**Table: density and bulk modulus of crystals that contain arsenic**

Here we look at 14 crystals that contain arsenic. For each one the table gives density and bulk modulus, calculated with PBEsol using GPAW.

```
crystal     structure  density (g/cm³)  bulk modulus (GPa)
Sr3BiAs         Pm-3m              4.7               30.89
Ca3AsCl3        Pm-3m              2.7               41.34
GaIn2SbAs2      I-4m2              5.6               54.90
GaIn3As4        P-43m              5.5               59.82
AlGa5As6         P31m              5.0               71.15
AlGa5As6         P3m1              5.0               71.39
GaAlAs2            Cm              4.5               71.64
Al5GaAs6         P31m              3.9               72.13
AlAs             Pa-3              4.0               72.17
Ca3Ag3As2P      P-62m              5.7               72.69
Al8As7P          Pmm2              3.5               74.09
Al2InAsP2        Imm2              3.7               75.75
GaAl3As4        Pm-3m              5.1               88.50
Al2BAsP2        I-4m2              3.1               97.51
```

We find no clear trend connecting bulk modulus and density for these crystals. It helps to look at a subset. Among the crystals, 7 contain gallium. Their mean density is 4.9 g/cm³, against 3.9 g/cm³ for the remaining ones. Al5GaAs6 has a bulk modulus of 72.13 GPa and Ca3Ag3As2P one of 72.69 GPa, so the two are nearly equal in this respect. Their density tells a different story: 3.9 g/cm³ for Al5GaAs6, 5.7 g/cm³ for Ca3Ag3As2P. The density is highest for Ca3Ag3As2P (5.7 g/cm³) and lowest for Ca3AsCl3 (2.7 g/cm³).